## Density, maximum zone-centre phonon frequency without LO shift and formation energy of crystals of three elements

This screening covered 10 crystals of three elements. Their density, maximum zone-centre phonon frequency without LO shift and formation energy were computed with PET-MAD-S 1.6 in UPET and are collected in the table.

| crystal | structure | density (g/cm³) | max. phonon at Γ, no LO shift (cm⁻¹) | formation energy (eV/atom) |
|---|---|---|---|---|
| MgCdS2 | R3m | 3.47 | 344 | -1.2506 |
| Zr2SnN4 | Imma | 6.31 | 810 | -1.1425 |
| CaCN2 | R-3m | 2.27 | 1994 | -1.0768 |
| ZrTiSi2 | Pmm2 | 4.88 | 386 | -0.5356 |
| TiPdSi2 | Pmn2_1 | 6.13 | 379 | -0.5063 |
| Ga4In3As7 | R3m | 5.39 | 267 | -0.3876 |
| LiLaSi3 | I4mm | 4.18 | 476 | -0.3404 |
| GeSnTe2 | R-3m | 6.29 | 138 | -0.1386 |
| Ge2Bi2Te5 | Cm | 6.64 | 166 | -0.1139 |
| Mg10TlCd | C2 | 3.46 | 262 | -0.0304 |

- Of all the crystals in the table, Mg10TlCd has the highest formation energy (-0.0304 eV/atom) and MgCdS2 has the lowest formation energy (-1.2506 eV/atom).
- Crystals with a higher maximum zone-centre phonon frequency without LO shift tend to have a lower formation energy, though not without exceptions.
- The rule does not hold for every pair. Although LiLaSi3 has the higher maximum zone-centre phonon frequency without LO shift (476 cm⁻¹, compared with 344 cm⁻¹ for MgCdS2), its formation energy of -0.3404 eV/atom is higher than the -1.2506 eV/atom of MgCdS2.